The distance to the site's neighbours and maximum gap near the Fermi level in the following table were computed in VASP with PBE, for 7 silicon-doped crystals that contain nitrogen.

```
crystal	crystal structure	defect	mean distance to neighbours (Å)	max. gap near the Fermi level (eV)
TiHgN2	P3m1	Si-doped, cell of 36 atoms	2.5003	0.56
GaAlN2	P-4m2	Si-doped, cell of 32 atoms	2.2763	0.76
TaNO	P2_1/c	Si-doped, cell of 24 atoms	1.9506	1.03
Sc3GaN4	Pmm2	Si-doped, cell of 32 atoms	2.0081	1.24
Al3GaIn2N6	P31m	Si-doped, cell of 36 atoms	1.8279	1.27
AlGa4B3N8	Pmm2	Si-doped, cell of 32 atoms	1.7593	2.77
BN	zinc blende	Si-doped, cell of 54 atoms	1.7002	4.17
```

As a rule, a larger maximum gap near the Fermi level goes with a smaller distance to the site's neighbours in this table, with some exceptions. This does not hold for Si-doped Sc3GaN4 and Si-doped TaNO. Although Si-doped Sc3GaN4 has a larger maximum gap near the Fermi level, 1.24 eV against 1.03 eV, its distance to the site's neighbours of 2.0081 Å is larger than the 1.9506 Å of Si-doped TaNO. Si-doped BN has the largest maximum gap near the Fermi level in the table, 4.17 eV, and Si-doped TiHgN2 the smallest, 0.56 eV.